Point defects in crystals that contain tungsten: calculated gap between filled and empty levels, outward shift of the neighbours, maximum shift of a host atom and defect formation energy

We report the gap between filled and empty levels, outward shift of the neighbours, maximum shift of a host atom and defect formation energy of 10 point defects in crystals that contain tungsten. Every value results from a calculation with r2SCAN+rVV10 in the unnamed code.

<table>
<tr><th>crystal</th><th>crystal structure</th><th>defect</th><th>gap between filled and empty levels (eV)</th><th>mean outward shift of neighbours (Å)</th><th>max. shift of a host atom (Å)</th><th>defect formation energy (eV)</th></tr>
<tr><td>NiWO4</td><td>P2/c</td><td>Ni vacancy, cell of 23 atoms</td><td>0.00</td><td>0.108</td><td>0.127</td><td>4.86</td></tr>
<tr><td>WMoTe2Se2</td><td>P3m1</td><td>Te-on-Se antisite (site 1 of 4), cell of 48 atoms</td><td>0.35</td><td>0.063</td><td>0.068</td><td>0.72</td></tr>
<tr><td>WMo3Te6Se2</td><td>P3m1</td><td>Mo vacancy (site 1 of 3), cell of 35 atoms</td><td>0.00</td><td>0.048</td><td>0.257</td><td>3.95</td></tr>
<tr><td>WMoTe3S</td><td>P3m1</td><td>Mo vacancy, cell of 23 atoms</td><td>0.00</td><td>-0.006</td><td>0.174</td><td>3.95</td></tr>
<tr><td>WMo3Te5S3</td><td>Cm</td><td>Mo vacancy (site 1 of 3), cell of 23 atoms</td><td>0.10</td><td>-0.008</td><td>0.447</td><td>3.95</td></tr>
<tr><td>W3MoTe4Se4</td><td>Pm</td><td>W-on-Te antisite (site 4 of 4), cell of 24 atoms</td><td>0.04</td><td>-0.022</td><td>0.411</td><td>4.27</td></tr>
<tr><td>W4Se7S</td><td>Pm</td><td>Se vacancy (site 3 of 7), cell of 23 atoms</td><td>0.50</td><td>-0.068</td><td>0.088</td><td>3.23</td></tr>
<tr><td>WSe2</td><td>P6_3/mmc</td><td>Se vacancy, cell of 23 atoms</td><td>0.64</td><td>-0.077</td><td>0.093</td><td>2.41</td></tr>
<tr><td>WMo2Te4Se2</td><td>P-6m2</td><td>Mo vacancy, cell of 35 atoms</td><td>0.00</td><td>-0.078</td><td>0.252</td><td>3.25</td></tr>
<tr><td>WO3</td><td>P4/nmm</td><td>W vacancy, cell of 31 atoms</td><td>0.00</td><td>-0.117</td><td>0.830</td><td>9.34</td></tr>
</table>

The highest defect formation energy belongs to the W vacancy in WO3 (9.34 eV) and the lowest defect formation energy to the Te-on-Se antisite in WMoTe2Se2 (0.72 eV). The maximum shift of a host atom and the defect formation energy follow a common trend: where the maximum shift of a host atom is larger, the defect formation energy is usually higher too. The Mo vacancy in WMo3Te6Se2 and the Ni vacancy in NiWO4 illustrate a departure: the maximum shift of a host atom is 0.257 Å for the Mo vacancy in WMo3Te6Se2 and 0.127 Å for the Ni vacancy in NiWO4, but the defect formation energy of the Mo vacancy in WMo3Te6Se2 (3.95 eV) is lower than that of the Ni vacancy in NiWO4 (4.86 eV). Averaged over the 6 crystals that contain selenium, the defect formation energy is 2.97 eV. The other crystals give a mean of 5.53 eV. The defects here are neutral. Their energies assume that atoms are exchanged with the pure elements.